# Table of band gap and surface energy for films with (100) faces that contain oxygen

None of the values in this table are measured. The band gap and surface energy of these 7 films with (100) faces that contain oxygen come from LDA calculations carried out in Quantum ESPRESSO 7.5.

```
crystal          crystal structure    film  band gap (eV)  surface energy (J/m²)
SiGeO4(100)                 Pmn2_1   6.9 Å            1.2                    2.8
Li3AlMo2O6(100)               C2/m   4.5 Å            0.0                    2.7
MgZn2O3(100)                  C2/m   4.5 Å            0.0                    2.2
InHO2(100)                  Pmn2_1   8.1 Å            1.6                    1.5
Sr2ZrTiO6(100)                I4/m   8.3 Å            3.0                    1.3
TiO2(100)                     C2/m  17.3 Å            2.8                    1.0
Li2HfO3(100)                  C2/m   4.7 Å            4.2                    0.8
```

In most cases, going to a crystal with a higher surface energy brings a smaller band gap. A counterexample is SiGeO4(100), which has a higher surface energy than MgZn2O3(100) (2.8 J/m² against 2.2 J/m²) and still a band gap that is larger (1.2 eV against 0.0 eV).